## Calculated band gap, formation energy and mean nearest-neighbour distance for crystals that contain yttrium

The table below lists the band gap, formation energy and mean nearest-neighbour distance of 12 crystals that contain yttrium, all calculated with r2SCAN in the unnamed plane-wave code.

| crystal | band gap (eV) | formation energy (eV/atom) | mean nearest-neighbour distance (Å) |
|---|---|---|---|
| YSc4N5 (I4/mmm) | 0.32 | -2.10 | 2.222 |
| Y4O (Pm-3m) | 0.00 | -1.15 | 2.687 |
| YSc4N5 (I4/m) | 0.42 | -2.11 | 2.222 |
| YScN2 (C2) | 0.47 | -2.02 | 2.288 |
| Th3YN4 (Pm-3m) | 0.00 | -1.78 | 2.557 |
| YSc2In3N6 (I4mm) | 1.00 | -0.98 | 2.274 |
| Y5Si3H (P6_3/mcm) | 0.00 | -0.82 | 2.814 |
| LaYGa2O6 (I-42m) | 4.16 | -2.93 | 2.047 |
| Y2Al3In3N8 (Cmm2) | 1.50 | -0.95 | 2.036 |
| GdY3Cu2O8 (Amm2) | 0.31 | -2.94 | 2.108 |
| YScAl2In4N8 (Fmm2) | 1.09 | -0.68 | 2.195 |
| Y3ScO (Pm-3m) | 0.00 | -1.21 | 2.640 |

The largest mean nearest-neighbour distance in this set belongs to Y5Si3H (2.814 Å). The smallest belongs to Y2Al3In3N8 (2.036 Å). Looking at band gap and mean nearest-neighbour distance side by side, most crystals with a larger band gap show a smaller mean nearest-neighbour distance. One exception is YSc2In3N6. Its band gap is larger than that of GdY3Cu2O8 (1.00 eV against 0.31 eV), yet its mean nearest-neighbour distance is larger (2.274 Å against 2.108 Å). YScN2 and YSc4N5 (I4/mmm) also go against the tendency: YScN2 has the larger band gap of the two (0.47 eV against 0.32 eV), yet its mean nearest-neighbour distance is larger (2.288 Å against 2.222 Å).